Calculated values, MACE-MPA-0 in MACE 0.3.16: shear modulus and longitudinal speed of sound for 15 crystals that contain lead, one row per crystal. Mean atomic masses follow from the formulas alone.

```
crystal	mean atomic mass (u)	shear modulus (GPa)	longitudinal speed of sound (km/s)
CdPtPb (half-Heusler)	171.6	14	2.5
MgPb3 (Cu3Au type)	161.5	10	2.4
Pb2TeS (P4/mmm)	143.5	21	3.0
CdPbTeSe (R3m)	131.5	15	2.8
Pb5SeS4 (R-3m)	124.3	24	3.3
SnPb5Se2S4 (Cmmm)	120.1	21	3.3
ZnPb3Se2S2 (Cm)	113.6	5	2.1
MnPb2S3 (C2/m)	94.3	18	3.5
SiGeSnPb2C3 (Pmm2)	83.7	34	4.2
Hg2GePbO6 (R-3)	77.7	58	4.7
Ba2Hf3PbO9 (P4/mmm)	77.4	92	5.7
SrHf2PbO6 (Pmm2)	74.8	70	5.3
Si4Ge3SnPb3C5 (Pm)	70.7	27	4.1
Ti6GaPb (Pm-3)	70.5	40	4.9
Ba3Nb2PbO9 (P-3m1)	63.3	45	4.9
```

- The shear modulus of Ba2Hf3PbO9, 92 GPa, is the highest shear modulus here, while that of ZnPb3Se2S2, 5 GPa, is the lowest shear modulus.
- On the whole the shear modulus goes up with the longitudinal speed of sound, with some exceptions.
- I note MnPb2S3 as an exception. Against Pb2TeS, it has the higher longitudinal speed of sound (3.5 km/s against 3.0 km/s), while its shear modulus is lower (18 GPa against 21 GPa).
- Averaged over the 4 crystals that contain oxygen, the shear modulus is 66 GPa. For the rest it is 21 GPa.